Calculations with LDA in GPAW gave the band gaps of 15 crystals that contain sulfur, which are collected in the table. Before these calculations, the structures were relaxed with PBEsol, which is not the method used here. Mean atomic masses follow from the formulas alone and are not part of the computed results.

```
crystal        structure  band gap (eV)  mean atomic mass (u)
Hg4Te2SeS             Pm          0.000                 146.1
MnHgSeS               Cm          0.000                  91.6
GeBiSbS4           I-4m2          0.000                  75.9
Zn2TeS              P3m1          0.171                  72.6
Pb6TeSe2S3          C2/m          0.265                 135.4
Pb3TeSeS            P3m1          0.278                 143.4
Ta3VS10               Pm          0.460                  65.3
BeS            rock salt          0.828                  20.5
WS3               P4/ncc          0.924                  70.0
VTl3Se2S2           Fmm2          1.217                 110.8
Zn4Se3S            P-4m2          1.306                  66.3
Zn2SeS            Pmn2_1          1.399                  60.4
K2S         antifluorite          2.031                  36.8
PbSO3               Pnma          3.661                  57.5
Ba3PbS4O12            Pm          4.080                  47.0
```

A larger band gap mostly goes together with a lower mean atomic mass in this table. Compared with GeBiSbS4, Pb3TeSeS has a larger band gap, 0.278 eV against 0.000 eV. Its mean atomic mass, however, is higher: 143.4 u against 75.9 u. A further exception concerns Zn2SeS and BeS. Zn2SeS has the larger band gap of the two (1.399 eV against 0.828 eV), yet its mean atomic mass is higher than that of BeS (60.4 u against 20.5 u). Of the crystals listed, 4 contain lead. Their mean band gap is 2.071 eV, while that of the others is 0.758 eV.